Selected crystals of space group R-3c that contain oxygen: calculated lattice parameter c, minimum direct gap and mean nearest-neighbour distance

Values of lattice parameter c, minimum direct gap and mean nearest-neighbour distance are given for 10 crystals of space group R-3c that contain oxygen. They were obtained from MS2 calculations run in VASP 6.6.1.

```
crystal	c (Å)	minimum direct gap (eV)	mean nearest-neighbour distance (Å)
LaYO3	14.58	4.728	2.25
Y2O3	15.04	4.838	2.23
LaLuO3	14.36	4.177	2.22
LaScO3	13.88	4.555	2.15
In2O3	14.59	1.397	2.14
Sc2O3	14.25	4.748	2.08
LaCoO3	12.94	1.078	2.02
YAlO3	12.62	5.513	1.96
Ga2O3	13.41	3.284	1.92
Al2O3	12.97	6.746	1.86
```

Crystals with a larger mean nearest-neighbour distance tend to have a larger lattice parameter c. An exception is LaLuO3: its mean nearest-neighbour distance is larger than that of In2O3 (2.22 Å against 2.14 Å), yet its lattice parameter c is smaller (14.36 Å against 14.59 Å).